We computed the density and lattice parameter a of 8 crystals of space group R-3m that contain iodine with PET-MAD-S 1.6+D3(BJ) in UPET 0.3.1. The values are listed below. The column with the mean atomic mass contains no calculated values. These follow from the formula of each crystal.

| crystal | density (g/cm³) | a (Å) | mean atomic mass (u) |
|---|---|---|---|
| SrCaI2F2 | 4.232 | 4.117 | 70 |
| MgI2 | 4.542 | 4.142 | 93 |
| BaSrI2F2 | 4.605 | 4.277 | 86 |
| SrCdI2F2 | 5.247 | 4.048 | 82 |
| SrPbI2F2 | 5.668 | 4.137 | 98 |
| CdI2 | 5.701 | 4.243 | 122 |
| PbI2 | 5.989 | 4.582 | 154 |
| Bi2TeI | 7.379 | 4.353 | 168 |

The largest lattice parameter a in the table belongs to PbI2, with 4.582 Å, and the smallest lattice parameter a to SrCdI2F2, with 4.048 Å. In most cases, a larger lattice parameter a goes together with a higher mean atomic mass. The trend does not hold for BaSrI2F2 and SrPbI2F2. Although BaSrI2F2 has the larger lattice parameter a of the two (4.277 Å against 4.137 Å), its mean atomic mass is lower than that of SrPbI2F2 (86 u against 98 u). The 4 crystals that contain fluorine have a mean lattice parameter a of 4.145 Å, compared with 4.330 Å for the remaining crystals.